The table lists the calculated maximum gap near the Fermi level and defect formation energy of 18 point defects in crystals that contain scandium, obtained with PBEsol in Quantum ESPRESSO.

| crystal | crystal structure | defect | max. gap near the Fermi level (eV) | defect formation energy (eV) |
|---|---|---|---|---|
| ScInO3 | R32 | Sc-on-In antisite, cell of 40 atoms | 3.024 | −5.0 |
| NaScO2 | R-3m | O vacancy, cell of 27 atoms | 2.919 | 6.8 |
| LiScO2 | I4_1/amd | O vacancy, cell of 31 atoms | 2.722 | 6.8 |
| ScAlGa2N4 | P-42m | Al-on-Ga antisite, cell of 32 atoms | 2.606 | −1.7 |
| ScAlInN3 | P3m1 | In-on-Sc antisite, cell of 24 atoms | 1.757 | 4.7 |
| ScAlIn2N4 | C2/m | Al-on-In antisite, cell of 32 atoms | 1.601 | −2.4 |
| ScGaN2 | P3m1 | N vacancy (next to 3 Ga and 1 Sc), cell of 35 atoms | 1.326 | 3.3 |
| YScAl2In2N6 | P3m1 | Al vacancy (site 2 of 2), cell of 35 atoms | 1.317 | 7.5 |
| YScInN3 | Imm2 | H interstitial, cell of 31 atoms | 1.232 | 1.2 |
| ScAl2N3 | Immm | Sc-on-Al antisite, cell of 30 atoms | 1.083 | −1.1 |
| ScAlN2 | R-3m | Al-on-Sc antisite, cell of 28 atoms | 1.013 | 1.6 |
| Sc5AlInN7 | Cm | O interstitial, cell of 29 atoms | 0.916 | 0.0 |
| ScInCS | P3m1 | S vacancy, cell of 35 atoms | 0.854 | 3.7 |
| Sc2GaInO6 | P-3m1 | Cu interstitial, cell of 31 atoms | 0.849 | 1.7 |
| ScGaInN3 | Imm2 | Sc vacancy, −2.4% biaxial strain in the (001) plane, cell of 29 atoms | 0.650 | 9.6 |
| Sc2CS | R3m | Sc vacancy (13-fold site), cell of 27 atoms | 0.496 | 5.6 |
| YScGaN3 | P3m1 | Y-on-Ga antisite, cell of 24 atoms | 0.349 | −2.4 |
| Sc3Al2N5 | R-3m | N vacancy (site 1 of 3), cell of 39 atoms | 0.278 | 3.5 |

Of the crystals listed, the Sc-on-In antisite in ScInO3 has the largest maximum gap near the Fermi level (3.024 eV) and the N vacancy in Sc3Al2N5 the smallest maximum gap near the Fermi level (0.278 eV). Defect formation energy and maximum gap near the Fermi level are not clearly related in these crystals. The mean maximum gap near the Fermi level is 2.378 eV for the 4 crystals that contain oxygen and 1.106 eV for the remainder. Each defect is neutral, and its energy assumes that atoms are exchanged with the pure elements.